This brief records the substitution energy and gap between filled and empty levels calculated for 14 silver-doped crystals that contain oxygen. All values came from r2SCAN calculations run in VASP 6.6.1.

```
crystal    crystal structure                      defect  substitution energy (eV)  gap between filled and empty levels (eV)
YCuO2                   R-3m  Ag-doped, cell of 28 atoms                      0.49                                     2.940
TiSnO3                  P4mm  Ag-doped, cell of 30 atoms                      1.91                                     0.000
MgZn2CdO4               Amm2  Ag-doped, cell of 32 atoms                      2.69                                     0.447
Na3BiO4                 P2/c  Ag-doped, cell of 32 atoms                      2.99                                     0.000
Na2Be2O3              P2_1/c  Ag-doped, cell of 28 atoms                      3.06                                     3.760
Na2Ta4O11               R-3c  Ag-doped, cell of 34 atoms                      3.41                                     3.336
ZnMoO4                  P2/c  Ag-doped, cell of 24 atoms                      3.67                                     0.042
Zn2SiSnO6                 R3  Ag-doped, cell of 40 atoms                      4.00                                     0.000
MgZn5O6                   Cm  Ag-doped, cell of 36 atoms                      4.20                                     0.000
MgTi2O5                 Cmcm  Ag-doped, cell of 48 atoms                      7.14                                     0.840
MgO                rock salt  Ag-doped, cell of 32 atoms                      7.22                                     0.000
Ge2SnO6                   C2  Ag-doped, cell of 36 atoms                      7.70                                     0.859
BaTiO3                  Amm2  Ag-doped, cell of 40 atoms                     11.33                                     0.000
SiO2                    C2/c  Ag-doped, cell of 24 atoms                     12.63                                     0.778
```

The 3 crystals that contain sodium had a mean gap between filled and empty levels of 2.365 eV. The others had a mean of 0.537 eV. No clear relation between the gap between filled and empty levels and the substitution energy appeared in this table. The defects were neutral, and their energies refer to atoms exchanged with the pure elements.